Here are volume per atom, lattice parameter b and density for 15 crystals of space group Pbam that contain oxygen. The calculations used PBE and were carried out in VASP. The column of mean atomic mass comes from the chemical formula alone.

| crystal | volume per atom (Å³) | mean atomic mass (u) | b (Å) | density (g/cm³) |
|---|---|---|---|---|
| V2O5 | 14.643 | 25.98 | 11.869 | 2.9 |
| Nb2O5 | 17.758 | 37.97 | 12.108 | 3.6 |
| Ca2V2O5 | 11.937 | 29.12 | 10.443 | 4.0 |
| Ca2GeO4 | 12.237 | 30.97 | 9.412 | 4.2 |
| Ca2SnO4 | 13.488 | 37.55 | 9.837 | 4.6 |
| Ca2HfO4 | 13.391 | 46.09 | 9.954 | 5.7 |
| Ca2PbO4 | 14.308 | 50.19 | 9.928 | 5.8 |
| Ta2O5 | 17.945 | 63.13 | 12.018 | 5.8 |
| Ba2SnO4 | 17.328 | 65.34 | 10.668 | 6.3 |
| Sr2PbO4 | 16.239 | 63.78 | 10.258 | 6.5 |
| Sr2HfO4 | 15.148 | 59.68 | 10.346 | 6.5 |
| Cd2SiO4 | 11.263 | 45.27 | 9.742 | 6.7 |
| Cd2SnO4 | 13.308 | 58.22 | 10.132 | 7.3 |
| HfCd2O4 | 13.472 | 66.76 | 10.475 | 8.2 |
| HfPbO3 | 14.306 | 86.74 | 11.776 | 10.1 |

The volume per atom ranges from 11.263 Å³ for Cd2SiO4 to 17.945 Å³ for Ta2O5. The lattice parameters b mostly follow the volumes per atom. A crystal with a larger volume per atom usually has a larger lattice parameter b. Compare Ca2SnO4 with Ca2V2O5. The volume per atom of Ca2SnO4, 13.488 Å³, is larger than the 11.937 Å³ of Ca2V2O5. The lattice parameter b of Ca2SnO4, 9.837 Å, is smaller than the 10.443 Å of Ca2V2O5. This goes against the tendency. The 3 crystals that contain cadmium have a mean volume per atom of 12.681 Å³. The others have a mean of 14.894 Å³. The series V2O5 14.643 Å³, Nb2O5 17.758 Å³, Ta2O5 17.945 Å³ replaces one element by the next one down its group. Each step raises the volume per atom.